### Density and mean nearest-neighbour distance of crystals of space group I-4m2

Below are density and mean nearest-neighbour distance for 21 crystals of space group I-4m2. The values come from PBE calculations run in GPAW 26.7.0. Mean atomic masses come from the formulas, not from the calculations.

| crystal | density (g/cm³) | mean nearest-neighbour distance (Å) | mean atomic mass (u) |
|---|---|---|---|
| Cs2INO8 | 3.4 | 1.873 | 44.56 |
| HfWO4 | 9.2 | 2.031 | 71.05 |
| ZrHfO4 | 6.4 | 2.078 | 55.62 |
| Hf2TiNbO8 | 8.3 | 2.155 | 52.15 |
| K3NaCu4Mo4N8 | 4.5 | 2.158 | 44.52 |
| Al2BAs2P | 3.5 | 2.277 | 40.93 |
| Zn2CdSeS2 | 4.6 | 2.426 | 64.38 |
| HfCoPtSi2 | 11.0 | 2.442 | 97.73 |
| HfTiS4 | 4.4 | 2.448 | 59.10 |
| CeFeRuP2 | 7.7 | 2.461 | 71.80 |
| CeFeIrP2 | 9.3 | 2.465 | 90.03 |
| SiGe5 | 4.6 | 2.466 | 65.21 |
| InP | 4.6 | 2.576 | 72.90 |
| In3SbP2 | 5.0 | 2.644 | 88.03 |
| RbCd2AsS | 4.2 | 2.695 | 83.45 |
| Sc2SnTe2S2 | 4.7 | 2.707 | 75.42 |
| LuScAsP | 6.5 | 2.720 | 81.46 |
| MgHg2Te2Se | 6.2 | 2.777 | 126.61 |
| RbCd2AsSe | 4.4 | 2.784 | 92.84 |
| CsRbSnBr4Cl2 | 3.7 | 2.865 | 80.84 |
| RbCd2AsTe | 4.4 | 2.886 | 102.56 |

As a rule, where the mean atomic mass is higher, the mean nearest-neighbour distance is larger too. HfCoPtSi2 and Sc2SnTe2S2 go against this. HfCoPtSi2 has the higher mean atomic mass (97.73 u against 75.42 u), yet its mean nearest-neighbour distance is smaller: 2.442 Å against 2.707 Å. With mean atomic mass values of 71.05 u and 71.80 u, HfWO4 and CeFeRuP2 are almost alike. In mean nearest-neighbour distance they are not: 2.031 Å against 2.461 Å.